Density, effective electron mass and volume per atom for a set of crystals of three elements

For this exercise we computed the density, effective electron mass and volume per atom of 12 crystals of three elements with rev-vdW-DF2, using CP2K, and collected the results in the following table. The column with the mean atomic mass is derived from the formula and does not come from the calculations.

\begin{tabular}{lrrrr}
\hline
crystal & density (g/cm³) & electron mass (mₑ) & mean atomic mass (u) & volume per atom (Å³) \\
\hline
Hf3Se5S (P31m) & 7.281 & 0.458 & 106.9 & 24.4 \\
InBN2 (I-42d) & 6.479 & 0.312 & 38.4 & 9.8 \\
WMo3S8 (Cmcm) & 5.638 & 0.691 & 60.7 & 17.9 \\
CaMg2Sb2 (P-3m1) & 3.798 & 0.268 & 66.4 & 29.1 \\
HfSeS (P3m1) & 6.800 & 0.531 & 96.5 & 23.6 \\
NaSrSb (P-62m) & 4.028 & 0.143 & 77.5 & 31.9 \\
Hf3SeS5 (P31m) & 6.464 & 0.548 & 86.1 & 22.1 \\
NaSbF6 (Fm-3m) & 2.832 & 0.912 & 32.3 & 19.0 \\
CdPbS2 (P-4m2) & 5.120 & 0.356 & 95.9 & 31.1 \\
PtSnS4 (P3m1) & 5.738 & 0.545 & 73.7 & 21.3 \\
ZnCdTe2 (P3m1) & 5.462 & 0.053 & 108.2 & 32.9 \\
KNaCl2 (P-3m1) & 2.098 & 0.419 & 33.2 & 26.3 \\
\hline
\end{tabular}

The effective electron mass is largest for NaSbF6, at 0.912 mₑ, and smallest for ZnCdTe2, at 0.053 mₑ. If you plot the effective electron mass against the volume per atom, most points follow a falling trend, so a larger volume per atom usually means a smaller effective electron mass. Not every pair follows the trend. Compare HfSeS and InBN2: the volume per atom is 23.6 Å³ for HfSeS and 9.8 Å³ for InBN2, while the effective electron mass is 0.531 mₑ and 0.312 mₑ, so here the effective electron mass is larger for the crystal whose volume per atom is larger.